The table lists the density and mean nearest-neighbour distance of 11 crystals that contain manganese, as calculated with PET-OMat-S in UPET 0.3.1. The mean atomic mass is not a calculated result but follows from the formula.

```json
[
  {"crystal": "Li2TaMn3O8", "structure": "C2/m", "mean atomic mass (u)": 34.83, "density (g/cm³)": 5.1, "mean nearest-neighbour distance (Å)": 1.95},
  {"crystal": "CaZrMn4Si4", "structure": "C2/m", "mean atomic mass (u)": 46.34, "density (g/cm³)": 5.1, "mean nearest-neighbour distance (Å)": 2.46},
  {"crystal": "MnCuO2", "structure": "P-1", "mean atomic mass (u)": 37.62, "density (g/cm³)": 5.2, "mean nearest-neighbour distance (Å)": 1.87},
  {"crystal": "Mn4BC", "structure": "Pbcm", "mean atomic mass (u)": 40.43, "density (g/cm³)": 7.7, "mean nearest-neighbour distance (Å)": 2.09},
  {"crystal": "Mn2GaAg4Sn", "structure": "R-3m", "mean atomic mass (u)": 91.22, "density (g/cm³)": 8.6, "mean nearest-neighbour distance (Å)": 2.76},
  {"crystal": "Mn3Fe8Co", "structure": "R32", "mean atomic mass (u)": 55.88, "density (g/cm³)": 9.0, "mean nearest-neighbour distance (Å)": 2.41},
  {"crystal": "MnFePd2", "structure": "I-4m2", "mean atomic mass (u)": 80.91, "density (g/cm³)": 9.3, "mean nearest-neighbour distance (Å)": 2.68},
  {"crystal": "MnFeNi3Pd3", "structure": "Amm2", "mean atomic mass (u)": 75.77, "density (g/cm³)": 9.6, "mean nearest-neighbour distance (Å)": 2.59},
  {"crystal": "Mn3Ni7PdPt", "structure": "Pmmm", "mean atomic mass (u)": 73.10, "density (g/cm³)": 10.0, "mean nearest-neighbour distance (Å)": 2.53},
  {"crystal": "Mn3Fe2Pt", "structure": "P-3m1", "mean atomic mass (u)": 78.60, "density (g/cm³)": 10.5, "mean nearest-neighbour distance (Å)": 2.46},
  {"crystal": "Mn3FeNi7Pt5", "structure": "P2", "mean atomic mass (u)": 100.43, "density (g/cm³)": 12.9, "mean nearest-neighbour distance (Å)": 2.57}
]
```

Crystals with a higher mean atomic mass tend to have a larger mean nearest-neighbour distance as well. Mn3FeNi7Pt5 does not follow this tendency. Compared with MnFePd2, it has the higher mean atomic mass (100.43 u against 80.91 u), but the smaller mean nearest-neighbour distance (2.57 Å against 2.68 Å). A mean nearest-neighbour distance of 2.76 Å is calculated for Mn2GaAg4Sn, the largest value in the table. The smallest, 1.87 Å, belongs to MnCuO2.